Calculations with GPAW 26.7.0 at the PBE level yielded the density and minimum direct gap reported below for 13 crystals of three elements.

| crystal | structure | density (g/cm³) | minimum direct gap (eV) |
|---|---|---|---|
| ZnCO3 | R-3c | 4.261 | 4.53 |
| ZrHfO4 | I4_1/a | 8.113 | 4.39 |
| ZrGe2O6 | C222 | 3.082 | 4.04 |
| ScTaO4 | P2/c | 6.728 | 4.03 |
| CaHCl | P6_3/mmc | 2.434 | 3.72 |
| Ba2I2O | Ibam | 4.806 | 3.26 |
| Rb3NaH4 | Pmmm | 2.439 | 2.38 |
| Na3AuBr4 | I4/mmm | 4.558 | 2.00 |
| SiGe3O8 | P2/m | 5.536 | 1.77 |
| HfSi3O8 | P2/m | 5.836 | 1.77 |
| CdZnS2 | P3m1 | 4.377 | 1.30 |
| La2CdTe4 | I-42d | 6.570 | 0.53 |
| Ga3SbP2 | I-4m2 | 4.545 | 0.35 |

No systematic connection between the minimum direct gap and the density is apparent in these data. A mean minimum direct gap of 3.40 eV is found for the 7 crystals that contain oxygen, against 1.71 eV for the remaining crystals.